For 8 silicon vacancies in crystals that contain carbon, the following table gives the outward shift of the neighbours and defect formation energy as calculated with MACE-MPA-0 in MACE.

| crystal | crystal structure | defect | mean outward shift of neighbours (Å) | defect formation energy (eV) |
|---|---|---|---|---|
| Si3GeSnC3 | P3m1 | Si vacancy (next to 3 C), cell of 31 atoms | 0.1 | -0.77 |
| HfSiC2 | P3m1 | Si vacancy (site 1 of 3), cell of 35 atoms | 0.6 | 5.09 |
| SiPbC2 | P-4m2 | Si vacancy, cell of 31 atoms | 0.4 | 6.41 |
| Si4GeC3 | Amm2 | Si vacancy (next to 2 C), cell of 31 atoms | 0.1 | 0.54 |
| Si14SnC | P-42m | Si vacancy (site 3 of 5), cell of 31 atoms | -0.3 | 2.25 |
| MoSi3C4 | Cm | Si vacancy (site 3 of 6), cell of 31 atoms | 0.2 | 4.85 |
| Ti2Si3C5 | P3m1 | Si vacancy (site 1 of 3), cell of 29 atoms | 0.4 | 5.55 |
| Si5C3 | Cm | Si vacancy (next to 4 C), cell of 31 atoms | 0.3 | 3.41 |

The outward shift of the neighbours ranges from -0.3 Å for the Si vacancy in Si14SnC to 0.6 Å for the Si vacancy in HfSiC2. The table shows a general tendency for the outward shift of the neighbours to increase along with the defect formation energy, although not in every case. The tendency does not hold for the Si vacancy in SiPbC2 and the Si vacancy in HfSiC2. With 6.41 eV against 5.09 eV, the Si vacancy in SiPbC2 has the higher defect formation energy, yet its outward shift of the neighbours is smaller: 0.4 Å against 0.6 Å.

The defects are neutral, and their energies refer to atoms exchanged with the pure elements.